## Results for crystals of space group I-4m2: mean nearest-neighbour distance and formation energy

Listed below are 7 crystals of space group I-4m2 with their mean nearest-neighbour distance and formation energy. All values were computed with LDA using VASP 6.6.1.

```
crystal    mean nearest-neighbour distance (Å)  formation energy (eV/atom)
LuScV2O8                                  1.78                       -3.29
LuScNb2O8                                 1.88                       -3.33
LuScTa2O8                                 1.89                       -3.37
MgZn4O5                                   1.95                       -1.97
Cd3SeS2                                   2.52                       -0.62
LaGa3Cu                                   2.62                       -0.56
InGeSbTe4                                 2.93                       -0.05
```

The mean nearest-neighbour distance and the formation energy broadly increase together across the table. An exception is LuScTa2O8. With a larger mean nearest-neighbour distance than LuScV2O8 (1.89 Å and 1.78 Å), it has the lower formation energy (-3.37 eV/atom and -3.29 eV/atom).

It should be kept in mind that such calculations do not establish whether these crystals can all be made. Some exist only on paper.